Table: change in volume per atom and distance to the site's neighbours of point defects in crystals that contain nitrogen

Below are 12 point defects in crystals that contain nitrogen. For each one, the table gives change in volume per atom and distance to the site's neighbours. The values come from PBE calculations in VASP.

| crystal | crystal structure | defect | change in volume (%) | mean distance to neighbours (Å) |
|---|---|---|---|---|
| MgSiN2 | R3m | C-doped, cell of 28 atoms | 0.451 | 1.896 |
| WN2 | Fd-3m | C-doped, cell of 24 atoms | 0.933 | 1.927 |
| Y3Sc2In3N8 | Pm | Ti-doped, cell of 32 atoms | −0.249 | 2.007 |
| ScAl2GaN4 | Pm | 12.5% O, +1.6% biaxial strain in the (001) plane | 0.330 | 2.030 |
| Ti2CN | P4/mmm | V-doped, cell of 32 atoms | −0.712 | 2.128 |
| Sn3N4 | Fd-3m | Sb-doped, cell of 28 atoms | 1.253 | 2.140 |
| GaIn3N4 | Pm | 8.33% Pb | 1.414 | 2.243 |
| Zr2CN | R-3m | 25% Hf | −0.982 | 2.300 |
| YSc2N3 | P-3m1 | 5.56% C | 0.625 | 2.321 |
| ZrHf2CN | R3m | O-doped, cell of 35 atoms | −0.145 | 2.335 |
| YN | rock salt | O-doped, cell of 32 atoms | −0.474 | 2.485 |
| ZrHfCN | P4/mmm | Pb-doped, cell of 32 atoms | 2.815 | 2.486 |

In this table, change in volume per atom and distance to the site's neighbours show no clear relation.